## Calculated densities of states near the Fermi level of crystals that contain silicon

The densities of states near the Fermi level of 9 crystals that contain silicon in this table come from LDA calculations in SIESTA. Atomic positions and cells were first relaxed with PBEsol. The mean atomic mass follows directly from the composition and was not calculated.

\begin{tabular}{lrrr}
\hline
crystal & structure & mean atomic mass (u) & DOS within 0.2 eV of the Fermi level (states/eV per atom) \\
\hline
Zr2Si & I4/mcm & 70 & 0.51 \\
Ba2SrSi6 & C2/m & 59 & 0.29 \\
ZrTiSi2Ge2 & F222 & 57 & 0.35 \\
ZrCuSiP & P4/nmm & 53 & 0.17 \\
HfSi4Ge2C3 & I-4m2 & 47 & 0.28 \\
V2Si & P6\_3/mmc & 43 & 1.11 \\
MoSiC2 & P-4m2 & 37 & 0.66 \\
Si3GeC2 & Imm2 & 30 & 0.13 \\
TiSiC & Cmmm & 29 & 0.52 \\
\hline
\end{tabular}

The density of states near the Fermi level is highest for V2Si, at 1.11 states/eV per atom, and lowest for Si3GeC2, at 0.13 states/eV per atom. The mean atomic mass does not follow the density of states near the Fermi level in any clear way here. Averaged over the 3 crystals that contain germanium, the density of states near the Fermi level is 0.25 states/eV per atom. The remaining crystals average 0.54 states/eV per atom.